The longitudinal speed of sound and mean nearest-neighbour distance of crystals of space group Pmm2

Using LAMMPS at the EAM level, the longitudinal speed of sound and mean nearest-neighbour distance were worked out for 12 crystals of space group Pmm2, as the table shows.

\begin{tabular}{lrr}
\hline
crystal & longitudinal speed of sound (km/s) & mean nearest-neighbour distance (Å) \\
\hline
Co5Cu3 & 5.158 & 2.4963 \\
FeCo2Pt & 4.462 & 2.4995 \\
FeCo2Ni & 5.257 & 2.5008 \\
Fe3Co2Ni7 & 5.343 & 2.5019 \\
FeCoNi2 & 5.324 & 2.5040 \\
Fe3Co4Ni5 & 5.294 & 2.5050 \\
Fe2CoNi & 4.912 & 2.5103 \\
FeCo2Pd & 4.914 & 2.5475 \\
Fe2Ni2PdPt3 & 4.314 & 2.5693 \\
NiCu7Ag2Pt2 & 3.783 & 2.5698 \\
FeCoPt2 & 4.319 & 2.5799 \\
Cu2AgAu & 3.812 & 2.7025 \\
\hline
\end{tabular}

No crystal in the table exceeded the longitudinal speed of sound of Fe3Co2Ni7, which came to 5.343 km/s, and none fell below the 3.783 km/s of NiCu7Ag2Pt2. The longitudinal speed of sound and the mean nearest-neighbour distance tended to move in opposite directions in this table.

Not every pair followed this tendency. Fe3Co4Ni5 had the higher longitudinal speed of sound (5.294 km/s against 4.462 km/s for FeCo2Pt), yet its mean nearest-neighbour distance was larger: 2.5050 Å against 2.4995 Å. The expected order also failed to hold for Fe3Co2Ni7 and Co5Cu3. It was Fe3Co2Ni7 that had the higher longitudinal speed of sound, 5.343 km/s against 5.158 km/s, but the mean nearest-neighbour distance of Fe3Co2Ni7 was larger, 2.5019 Å against 2.4963 Å for Co5Cu3. The mean longitudinal speed of sound was 4.998 km/s for the 9 crystals that contain cobalt and 3.970 km/s for the remainder. Where only one element changed, moving down its group, the longitudinal speed of sound went down steadily: FeCo2Ni 5.257 km/s, FeCo2Pd 4.914 km/s, FeCo2Pt 4.462 km/s.